We calculated the band gap, mean nearest-neighbour distance and lattice parameter c of 7 crystals of space group P-4m2 that contain selenium at the PBE+D3 level with GPAW 26.7.0. The values are listed in the table below. We note that the mean atomic mass follows from the composition and was not computed.

| crystal | mean atomic mass (u) | band gap (eV) | mean nearest-neighbour distance (Å) | c (Å) |
|---|---|---|---|---|
| Zn2SeS | 60.45 | 1.63 | 2.370 | 5.5159 |
| Cd2SeS | 83.96 | 0.79 | 2.565 | 5.9740 |
| Pb2TeSe | 155.24 | 0.35 | 3.011 | 7.0492 |
| Cd2TeSe | 107.85 | 0.51 | 2.699 | 6.2694 |
| Hg2TeSe | 151.94 | 0.00 | 2.727 | 6.3166 |
| Mg2SeS | 39.91 | 2.88 | 2.482 | 5.7697 |
| Zn2TeSe | 84.33 | 1.00 | 2.516 | 5.8521 |

If the entries are sorted by lattice parameter c, they are also sorted by mean nearest-neighbour distance, with no exceptions. Pb2TeSe shows the largest mean nearest-neighbour distance of all entries, 3.011 Å. At the other end of the range lies Zn2SeS, with 2.370 Å.